# Calculated mean nearest-neighbour distance, formation energy and density across crystals that contain strontium

In what follows, 10 crystals that contain strontium are compared by their mean nearest-neighbour distance, formation energy and density, all calculated with AM05 in VASP.

| crystal | mean nearest-neighbour distance (Å) | formation energy (eV/atom) | density (g/cm³) |
|---|---|---|---|
| RbSr3AsSe2 (P4/mmm) | 3.076 | −1.2497 | 3.8 |
| SrPbPBr (Pmm2) | 2.813 | −0.7580 | 4.0 |
| SrZnAl2As (P3m1) | 2.652 | −0.2432 | 4.1 |
| SrAl2GaAs (P3m1) | 2.650 | −0.3610 | 4.1 |
| SrMgSe2 (P4/mmm) | 2.960 | −1.4742 | 4.3 |
| SrMgTe2 (P4/mmm) | 3.173 | −1.1243 | 4.8 |
| SrCd2P2 (P-3m1) | 2.717 | −0.5881 | 5.3 |
| Sr2NiCuAs2 (P-6m2) | 2.655 | −0.7658 | 5.8 |
| SrCd2As2 (P-3m1) | 2.803 | −0.6047 | 6.1 |
| SrCd2Sb2 (P-3m1) | 2.969 | −0.4881 | 6.2 |

The formation energy ranges from −1.4742 eV/atom for SrMgSe2 to −0.2432 eV/atom for SrZnAl2As. Crystals with a higher formation energy mostly have a smaller mean nearest-neighbour distance. An exception appears with SrCd2Sb2 and Sr2NiCuAs2. Although SrCd2Sb2 has the higher formation energy (−0.4881 eV/atom against −0.7658 eV/atom), its mean nearest-neighbour distance of 2.969 Å is larger than the 2.655 Å of Sr2NiCuAs2. SrMgTe2 and SrMgSe2 likewise run against the tendency, since SrMgTe2 combines a higher formation energy (−1.1243 eV/atom versus −1.4742 eV/atom for SrMgSe2) with a mean nearest-neighbour distance of 3.173 Å, which is larger than the 2.960 Å found for SrMgSe2.